## Computed Young's modulus, bulk modulus and band gap of crystals of space group Cm that contain carbon

The values below were calculated, not measured. They cover Young's modulus, bulk modulus and band gap for 8 crystals of space group Cm that contain carbon and were obtained with PBE in the unnamed plane-wave code. As is usual for PBE, the band gaps here are expected to be smaller than measured. Whether every crystal listed here can actually be made was not established by these calculations. Some are known only as calculated structures.

```
crystal     Young's modulus (GPa)  bulk modulus (GPa)  band gap (eV)
Si2SnC3                    317.08              174.92            0.9
Li4GeCS6                    27.42               25.33            1.3
Si2GeSn3C6                 267.45              151.94            1.1
Si5Sn2C                     62.17               79.42            0.0
Si10SnC                    140.43               88.05            0.0
Si6GeSn2C3                 168.27               98.53            0.0
Si6Ge2SnC3                 174.93              100.63            0.0
Ag4GeCS6                    19.29               18.67            0.6
```

Across these crystals, the band gap showed no clear dependence on the Young's modulus.